The table below lists the Poisson's ratio and volume per atom of 12 crystals that contain aluminium, calculated with SevenNet-0 in SevenNet.

```
crystal	structure	Poisson's ratio	volume per atom (Å³)
TiAl3	Cu3Au type	0.45	15.753
Al2Co	P-3m1	0.42	13.672
TiAl2Ag	I-4m2	0.41	16.457
TaAl12	Im-3	0.37	16.889
Mn2ZnAl4Ni	Pmmm	0.35	13.451
Al6P5N	C222	0.34	18.635
AlGaSbP	Pm	0.34	24.808
YAl4Ga4InN10	Pm	0.32	10.008
AlGa3In2As6	P3m1	0.32	25.654
Al3AsP2	P3m1	0.32	21.637
AlN	zinc blende	0.29	10.649
AlGa2N3	P3m1	0.29	11.361
```

Within this table, knowing the volume per atom of a crystal tells one little about its Poisson's ratio. A mean Poisson's ratio of 0.31 is found for the 4 crystals that contain nitrogen, compared with 0.37 for the remainder.